### The volume per atom, formation energy and maximum atomic spin moment of crystals of space group Pc

The following table gathers calculated volume per atom, formation energy and maximum atomic spin moment for 6 crystals of space group Pc. The calculations were performed in VASP 6.6.1 at the PBE+U level. Unlike the other columns, the mean atomic mass is fixed by the formula alone and was not calculated.

```
crystal     volume per atom (Å³)  formation energy (eV/atom)  mean atomic mass (u)  max. spin moment of an atom (μB)
K6TiVO7                     19.7                       −2.34                 29.69                              0.94
Na6TiVO7                    15.2                       −2.32                 23.25                              0.95
Rb6TiVO7                    22.0                       −2.30                 48.24                              0.95
Cs6TiVO7                    25.1                       −2.29                 67.22                              0.95
Na2CoSnO4                   15.2                       −1.80                 35.95                              2.68
NaCr2Ag3O6                  13.5                       −1.30                 45.55                              2.87
```

A larger maximum atomic spin moment tends to accompany a higher formation energy in this table. Averaged over the 3 crystals that contain sodium, the maximum atomic spin moment is 2.17 μB, compared with 0.95 μB for the others. The extremes of maximum atomic spin moment are found in NaCr2Ag3O6 (2.87 μB) and K6TiVO7 (0.94 μB).